Electron affinity, ionisation energy and band gap of films that contain tin, calculated values

I calculated the electron affinity, ionisation energy and band gap of 15 films that contain tin with PBE in GPAW 26.7.0. The results are in the table. Before these calculations, the structures were relaxed with PBEsol, a different method.

```
crystal,crystal structure,film,electron affinity (eV),ionisation energy (eV),band gap (eV)
Si2GeSnC2(11-20),P3m1,7.0 Å,4.228,4.4,0.1
Li2CdGe2Sn(11-20),R3m,4.5 Å,3.464,3.7,0.2
Sn2TeSe(11-20),R-3m,8.6 Å,3.932,4.5,0.6
GeSnTe2(010),Cm,8.6 Å,3.770,4.4,0.6
Si5Sn(010),Imm2,"11.9 Å, H-capped",3.705,4.3,0.6
ZnSnP2(110),I-42d,7.9 Å,4.425,5.1,0.7
Ge2SnTe2Se(11-20),P3m1,4.2 Å,3.702,4.5,0.8
GeSnSeS(110),Pmc2_1,11.7 Å,3.909,4.8,0.8
SiGeSn(001),C2/m,"5.3 Å, H-capped",3.433,4.8,1.4
MgSnO2(010),P2_1/m,5.3 Å,2.926,4.4,1.5
Zr3Sn2O10(001),–,"8 Å, Sn at the surface",4.524,6.1,1.5
TiSnO4(010),Cmmm,13.3 Å,5.366,7.3,1.9
In2SiSnO7(010),Cm,13.3 Å,4.825,6.8,1.9
SnC(110),zinc blende,"5.3 Å, H-capped",2.217,4.6,2.4
SnSiO4(110),C222_1,15.3 Å,5.656,8.3,2.6
```

The electron affinity ranges from 2.217 eV for SnC(110) to 5.656 eV for SnSiO4(110). Crystals with a higher ionisation energy mostly have a larger electron affinity as well, though not without exceptions. Compare SiGeSn(001) with Si2GeSnC2(11-20): ionisation energy 4.8 eV against 4.4 eV, electron affinity 3.433 eV against 4.228 eV. The ionisation energy of SiGeSn(001) is higher, and still its electron affinity is smaller. The 5 crystals that contain oxygen have a mean electron affinity of 4.659 eV. For the others the mean is 3.679 eV.